**Point defects in crystals that contain niobium compared by change in volume per atom, distance to the site's neighbours and density of states near the Fermi level**

Below are 10 point defects in crystals that contain niobium with their change in volume per atom, distance to the site's neighbours and density of states near the Fermi level, as calculated using SIESTA 5.4.2 with PBE.

| crystal | crystal structure | defect | change in volume (%) | mean distance to neighbours (Å) | DOS within 0.4 eV of the Fermi level (states/eV per atom) |
|---|---|---|---|---|---|
| Nb3RuN4 | P3m1 | 16.7% Sn, −0.75% biaxial strain in the (0001) plane | 7.824 | 2.9895 | 0.51 |
| TiNbPb2O6 | P4/mmm | 16.7% N | 6.295 | 2.2339 | 0.00 |
| Ba2ZrNbO6 | P4/mmm | 8.33% Cl | 5.391 | 2.5115 | 0.27 |
| Ti2NbCN2 | Immm | 10% P | 3.707 | 2.3589 | 0.39 |
| NbMoCN | P3m1 | 11.1% Sb | 2.655 | 2.3850 | 0.41 |
| Nb2N | P-31m | 16.7% B | 1.876 | 2.2265 | 0.42 |
| HfNbCN | R3m | 25% Zr | 0.363 | 2.2969 | 0.33 |
| BaSrNb2O6 | P4/mmm | 16.7% N | 0.035 | 2.0205 | 0.20 |
| Nb3Al | Pm-3n | 25% Zn | -0.340 | 2.9188 | 1.31 |
| Ba2NbFeO6 | P4/mmm | 8.33% N | -1.478 | 1.9751 | 0.19 |

Of all entries, Nb3Al with 25% Zn has the highest density of states near the Fermi level at 1.31 states/eV per atom, while TiNbPb2O6 with 16.7% N has the lowest at 0.00 states/eV per atom. Distance to the site's neighbours and density of states near the Fermi level tend to rise together here, with some exceptions.

Compare Ba2ZrNbO6 with 8.33% Cl with Nb2N with 16.7% B. The distance to the site's neighbours of Ba2ZrNbO6 with 8.33% Cl is larger (2.5115 Å against 2.2265 Å), yet its density of states near the Fermi level (0.27 states/eV per atom) is lower than that of Nb2N with 16.7% B (0.42 states/eV per atom). For the 4 entries that contain oxygen, the mean density of states near the Fermi level comes to 0.17 states/eV per atom. For the rest it is 0.56 states/eV per atom.